Below are electron affinity and minimum direct gap for 7 films that contain silicon. Every value comes from r2SCAN calculations done in VASP.

```
crystal          crystal structure              film  electron affinity (eV)  minimum direct gap (eV)
SiGe(110)              zinc blende  11.7 Å, H-capped                    3.37                    1.215
AlSiP3(001)                   Pnma             6.1 Å                    3.91                    1.706
MgSiAs2(110)                 I-42d             8.4 Å                    4.27                    1.125
Si2Ge3Sn(11-20)               P3m1   4.1 Å, H-capped                    2.83                    2.297
TiSi3C4(11-20)                P3m1             6.3 Å                    3.71                    1.336
ZnSiO3(11-20)                  R3m             7.8 Å                    3.90                    3.520
SiGe3(010)                    Imm2  19.6 Å, H-capped                    3.73                    0.566
```

Range of electron affinity: from 2.83 eV for Si2Ge3Sn(11-20) up to 4.27 eV for MgSiAs2(110). Across these crystals, minimum direct gap and electron affinity do not follow each other in any evident way. Those that contain germanium, 3 in number, average an electron affinity of 3.31 eV. For the other crystals the mean is 3.95 eV.